## The outward shift of the neighbours and maximum shift of a host atom of sulfur vacancies in crystals that contain sulfur

The table below holds the outward shift of the neighbours and maximum shift of a host atom of 9 sulfur vacancies in crystals that contain sulfur, obtained from MACE-MPA-0+D3(BJ) calculations performed in MACE 0.3.16.

| crystal | crystal structure | defect | mean outward shift of neighbours (Å) | max. shift of a host atom (Å) |
|---|---|---|---|---|
| Ga2SeS | P-6m2 | S vacancy, cell of 31 atoms | -0.181 | 0.18 |
| Mg3Cd3SeS5 | P3m1 | S vacancy (site 3 of 5), cell of 35 atoms | -0.088 | 1.07 |
| W2Se3S | P3m1 | S vacancy, cell of 23 atoms | -0.077 | 0.12 |
| MoS2 | P6_3/mmc | S vacancy, +2% biaxial strain in the (0001) plane, cell of 23 atoms | -0.004 | 0.11 |
| Mo2TeS3 | P3m1 | S vacancy (site 1 of 3), cell of 23 atoms | 0.006 | 0.05 |
| Zn2TeS | R3m | S vacancy, cell of 27 atoms | 0.024 | 0.70 |
| Sn4Se3S5 | Cm | S vacancy (site 1 of 4), cell of 23 atoms | 0.094 | 0.43 |
| WMoSe2S2 | P-6m2 | S vacancy, cell of 23 atoms | 0.128 | 0.20 |
| WS2 | P6_3/mmc | S vacancy, +2.4% biaxial strain in the (0001) plane, cell of 23 atoms | 0.142 | 0.18 |

No consistent trend connects the outward shift of the neighbours with the maximum shift of a host atom here.